# Calculated distance to the site's neighbours and change in volume per atom of point defects in crystals that contain titanium

For 12 point defects in crystals that contain titanium, the distance to the site's neighbours and change in volume per atom listed here were obtained from calculations with PET-OMat-S, carried out in UPET.

| crystal | crystal structure | defect | mean distance to neighbours (Å) | change in volume (%) |
|---|---|---|---|---|
| TiBeNi2 | P4/mmm | 12.5% W | 2.628 | 0.074 |
| Hf2Ti2AlN3 | P6_3/mmc | 8.33% Zr | 2.275 | 0.173 |
| HfTi2CN2 | P-3m1 | Mo-doped, cell of 24 atoms | 2.215 | 0.249 |
| TiPt3 | Cu3Au type | W-doped, cell of 32 atoms | 2.785 | 0.323 |
| TiPtSi2 | Pmn2_1 | 12.5% Ta | 2.752 | 0.380 |
| Ti2Pt2SiGe | P-4m2 | 12.5% Ta, −0.75% biaxial strain in the (001) plane | 2.547 | 0.468 |
| TiAl4W | Amm2 | 25% Hf | 2.870 | 1.503 |
| Ti2Al3Co3 | R3m | 8.33% Cd | 2.871 | 1.541 |
| Ti2InN | P6_3/mmc | Sn-doped, cell of 32 atoms | 2.520 | 2.788 |
| TiMn2 | P6_3/mmc | 25% Hf | 2.853 | 2.894 |
| TiSiC2 | R3m | Sb-doped, cell of 28 atoms | 2.148 | 2.932 |
| Ti2CO | R-3m | 12.5% Hf | 2.214 | 3.194 |

At the upper end of the range in distance to the site's neighbours stands Ti2Al3Co3 with 8.33% Cd, with 2.871 Å. At the lower end stands Sb-doped TiSiC2, with 2.148 Å. The distance to the site's neighbours and the change in volume per atom do not appear to be related in any systematic way here.